Computed density and formation energy for crystals that contain antimony

The table below lists density and formation energy for 15 crystals that contain antimony, calculated with LDA in CP2K.

\begin{tabular}{lrr}
\hline
crystal & density (g/cm³) & formation energy (eV/atom) \\
\hline
AlInBSb3 (Cc) & 5.56 & 0.143 \\
CuSbI2F2 (P4mm) & 6.09 & -1.176 \\
Al2In2Sb3As (Amm2) & 5.12 & -0.174 \\
Ga3InBSb5 (R3m) & 5.84 & 0.091 \\
Al5InSb6 (C222) & 4.65 & -0.181 \\
Ge2Sb2Te5 (P-3m1) & 6.58 & -0.094 \\
Ge3Sb4 (P31c) & 5.62 & 0.233 \\
Zn2Sn2Sb3P (C2) & 5.73 & -0.051 \\
Al3B5Sb8 (Pm) & 5.57 & 0.475 \\
InGeSb3Te7 (P3m1) & 6.68 & -0.145 \\
AlBSbAs (Pc) & 4.87 & 0.167 \\
BiSb3Te6 (R3m) & 7.00 & -0.140 \\
Al5Sb2As2P (Cm) & 3.86 & -0.373 \\
In3SbAs2 (P3m1) & 5.75 & -0.156 \\
AlSbTeSe2 (R3m) & 5.78 & -0.382 \\
\hline
\end{tabular}

Density ranges from 3.86 g/cm³ for Al5Sb2As2P to 7.00 g/cm³ for BiSb3Te6. In this set, formation energy does not follow density in any clear way.